Drude plasma energy and maximum zone-centre phonon frequency without LO shift computed for crystals of space group P4/mmm

For 15 crystals of space group P4/mmm I have put together the Drude plasma energy and maximum zone-centre phonon frequency without LO shift below. None of these numbers are measured. They come from PBEsol calculations run in the unnamed plane-wave code.

| crystal | Drude plasma energy (eV) | max. phonon at Γ, no LO shift (cm⁻¹) |
|---|---|---|
| ZrHfB2 | 6.926 | 557.3 |
| Al3Ni2Ru | 5.237 | 378.7 |
| TiAl2Ru3 | 6.082 | 344.1 |
| AlRu2Mo3 | 5.991 | 341.4 |
| NiCu | 5.842 | 291.2 |
| Ti2TaMo3 | 7.453 | 259.8 |
| HfNbGe2 | 4.315 | 255.7 |
| NiCu2Pt | 6.031 | 254.3 |
| CuIr2W | 7.314 | 236.0 |
| Ti2CuAg | 5.627 | 233.3 |
| TaNbRu2 | 5.779 | 205.1 |
| In2CuIr | 4.763 | 199.6 |
| NiAuSn4 | 6.621 | 160.8 |
| GaInAg2 | 9.001 | 153.1 |
| Y3Zn2Ag | 3.176 | 150.9 |

ZrHfB2 has the highest maximum zone-centre phonon frequency without LO shift in the table, at 557.3 cm⁻¹. The lowest maximum zone-centre phonon frequency without LO shift belongs to Y3Zn2Ag, at 150.9 cm⁻¹. If you sort the crystals by Drude plasma energy, the maximum zone-centre phonon frequency without LO shift jumps around without any clear trend. If you separate out the 3 crystals that contain silver, their mean maximum zone-centre phonon frequency without LO shift is 179.1 cm⁻¹, compared with 290.3 cm⁻¹ for the rest.